## Results for crystals of three elements: longitudinal speed of sound, shear modulus, minimum optical phonon frequency and Debye temperature

Listed here are longitudinal speed of sound, shear modulus, minimum optical phonon frequency and Debye temperature for 10 crystals of three elements. They were obtained from calculations with the unnamed code at the PBE level.

```
crystal   structure  longitudinal speed of sound (km/s)  shear modulus (GPa)  min. optical phonon at Γ (cm⁻¹)  elastic Debye temperature (K)
ZnCdSb4        F222                               2.954                 16.1                             31.5                         173.42
AuPtSn2       P-3m1                               3.297                 25.4                             50.9                         175.54
Mg4TeSe3        R3m                               4.290                 15.1                             34.5                         231.71
Cu3Se2S        Cmcm                               4.250                 21.8                             24.7                         249.31
ZnNiSe2        R-3m                               4.285                 30.5                             63.0                         274.49
In2PN         P-4m2                               4.856                 35.8                             84.7                         309.40
ScTaCo2      P4/mmm                               4.933                 64.3                            115.8                         351.26
Ti2N2O       Cmc2_1                               7.119                 29.6                            113.6                         428.53
Al2AsP           Cm                               6.647                 43.3                             80.7                         447.81
FeTeS        Pmn2_1                               5.769                 86.0                            120.5                         449.10
```

The minimum optical phonon frequency and the shear modulus broadly rise together: a higher minimum optical phonon frequency usually comes with a higher shear modulus. The tendency does not hold for Mg4TeSe3 compared with Cu3Se2S. With a higher minimum optical phonon frequency (34.5 cm⁻¹, against 24.7 cm⁻¹ for Cu3Se2S), Mg4TeSe3 has a lower shear modulus, 15.1 GPa against 21.8 GPa. ScTaCo2 (minimum optical phonon frequency 115.8 cm⁻¹) and Ti2N2O (minimum optical phonon frequency 113.6 cm⁻¹) are nearly matched in minimum optical phonon frequency. Their shear moduli, 64.3 GPa and 29.6 GPa, are not. Splitting the table by whether the crystals contain selenium gives mean minimum optical phonon frequencies of 40.7 cm⁻¹ for those 3 crystals and 85.4 cm⁻¹ for the others. Of the crystals listed, FeTeS has the highest minimum optical phonon frequency, at 120.5 cm⁻¹, and Cu3Se2S the lowest, at 24.7 cm⁻¹.